Table of minimum direct gap and electron affinity for films with (0001) faces

The table below lists minimum direct gap and electron affinity for 14 films with (0001) faces. All values were calculated with HSE06 in VASP 6.6.1. Before these calculations, the structures were relaxed with PBE.

| crystal | crystal structure | film | minimum direct gap (eV) | electron affinity (eV) |
|---|---|---|---|---|
| Y2O3(0001) | R-3c | 5.1 Å | 3.5 | 1.18 |
| Al2O3(0001) | R-3c | 8.7 Å | 6.3 | 1.55 |
| K3P(0001) | P6_3/mmc | 15.2 Å | 0.8 | 1.66 |
| MgO(0001) | P6_3/mmc | 8.5 Å | 4.9 | 1.91 |
| B6P(0001) | R-3m | 7.9 Å | 2.3 | 3.83 |
| Ge3H(0001) | – | 10 Å, H-capped, H at the surface | 0.8 | 3.97 |
| Ge(0001) | P6_3/mmc | 16.7 Å, H-capped | 0.5 | 4.06 |
| Cu3AgO2(0001) | R-3m | 9.2 Å | 2.2 | 4.09 |
| Rh2O3(0001) | R-3c | 7.0 Å | 1.9 | 4.23 |
| SiO2(0001) | P3_221 | 5.5 Å | 5.1 | 4.49 |
| Ge3Br(0001) | – | 10 Å, H-capped, Br at the surface | 0.6 | 5.21 |
| Te(0001) | P3_121 | 6.0 Å | 1.2 | 5.22 |
| GeO2(0001) | P3_221 | 7.7 Å | 4.3 | 5.33 |
| Sn3N4(0001) | P6_3/m | 8.7 Å | 0.9 | 5.54 |

In this set, the electron affinity doesn't follow the minimum direct gap in any clear direction. For electron affinity, Sn3N4(0001) is at the top with 5.54 eV. Y2O3(0001) is at the bottom with 1.18 eV.